The table lists the mean nearest-neighbour distance and band gap of 10 films with (100) faces that contain sulfur, calculated with LDA in VASP.

```
crystal          crystal structure                    film  mean nearest-neighbour distance (Å)  band gap (eV)
Pd4S(100)                  P-42_1c                  10.1 Å                               2.2907           0.00
CaMoS2Cl(100)                I-4m2                   3.8 Å                               2.3217           0.00
PdS2(100)                     Pbca                   8.3 Å                               2.1342           0.00
IrSbS(100)                  Pmn2_1                   9.6 Å                               2.3696           0.00
V5S2O8(100)                      –  11 Å, S at the surface                               1.8837           0.00
Au4S3O3(100)                    C2                   8.6 Å                               2.0721           0.28
ScIn3Te2S2(100)                  –   8 Å, S at the surface                               2.7409           0.86
Zr2TeSO2(100)                 P2_1                  11.6 Å                               2.2396           0.94
NaAg2SbS4(100)               I-42m                   6.1 Å                               2.3837           1.34
Zn5TeS4(100)                 I-4m2                   3.9 Å                               2.2438           1.67
```

The mean nearest-neighbour distance barely differs between Zr2TeSO2(100) (2.2396 Å) and Zn5TeS4(100) (2.2438 Å), while the band gap does: 0.94 eV against 1.67 eV. The mean nearest-neighbour distance and the band gap vary here without an evident connection. For the rest of the table the mean band gap is 0.23 eV, compared with 1.16 eV for the 3 crystals that contain tellurium.